## The volume per atom and electron mean free path at 300 K of crystals of two elements

The table below lists the volume per atom and electron mean free path at 300 K of 13 crystals of two elements, all calculated with r2SCAN in the unnamed plane-wave code.

| crystal | volume per atom (Å³) | electron mean free path at 300 K (nm) |
|---|---|---|
| Ti2C (R-3m) | 13.190 | 4.66 |
| VS (WC type) | 13.131 | 5.98 |
| Zr2C (R-3m) | 17.346 | 6.33 |
| MoP2 (C2/m) | 14.640 | 6.59 |
| W2P3 (P-6m2) | 15.653 | 7.27 |
| NbPt3 (P6_3/mmc) | 15.652 | 7.42 |
| TaAu3 (P4/mmm) | 17.445 | 8.58 |
| Ag3Sb (P-3m1) | 19.921 | 8.62 |
| YNi2 (cubic Laves) | 15.048 | 10.20 |
| InNi3 (I4/mmm) | 12.598 | 11.25 |
| VIr3 (P6_3/mmc) | 13.779 | 12.99 |
| WN (Cm) | 10.888 | 17.89 |
| TaMo2 (P4/mmm) | 16.299 | 19.63 |

Of all the crystals here, TaMo2 has the longest electron mean free path at 300 K, at 19.63 nm, and Ti2C the shortest electron mean free path at 300 K, at 4.66 nm. Plotting the electron mean free path at 300 K against the volume per atom for these crystals would give a scatter with no clear trend.